The lattice parameter a, density of states near the Fermi level, lattice parameter b and density shown here for 11 crystals of space group F222 were not measured but calculated, with PBE as implemented in SIESTA.

| crystal | a (Å) | DOS within 0.2 eV of the Fermi level (states/eV per atom) | b (Å) | density (g/cm³) |
|---|---|---|---|---|
| ZrTaSi4 | 4.97 | 0.2 | 8.5413 | 6.8 |
| TiTaSi2Ge2 | 4.95 | 0.3 | 8.5502 | 7.7 |
| TiVSi4 | 4.70 | 0.3 | 8.1302 | 4.3 |
| ZrNbSi4 | 4.98 | 0.2 | 8.5353 | 5.2 |
| ZrHfSi4 | 5.09 | 0.3 | 8.6681 | 6.4 |
| HfSiGe | 5.16 | 0.3 | 8.7968 | 9.0 |
| HfTiSi4 | 4.95 | 0.3 | 8.4723 | 6.1 |
| NbMoSi2Ge2 | 4.84 | 0.5 | 8.5967 | 7.1 |
| TiTaGe4 | 5.10 | 0.3 | 8.7353 | 8.7 |
| NbAl4Mo | 5.04 | 0.8 | 8.4268 | 5.1 |
| Cd2CuAuPb2 | 5.40 | 0.4 | 10.0089 | 10.9 |

On the whole, the lattice parameter a increased with the lattice parameter b, so that crystals with a larger lattice parameter b mostly had a larger lattice parameter a. An exception to this tendency was NbMoSi2Ge2: its lattice parameter b was larger than that of NbAl4Mo (8.5967 Å against 8.4268 Å), yet its lattice parameter a was smaller (4.84 Å against 5.04 Å). The 8 crystals that contain silicon had a mean lattice parameter a of 4.96 Å, against 5.18 Å for the others. Among these crystals, TiVSi4 had the smallest lattice parameter a (4.70 Å) and Cd2CuAuPb2 the largest (5.40 Å).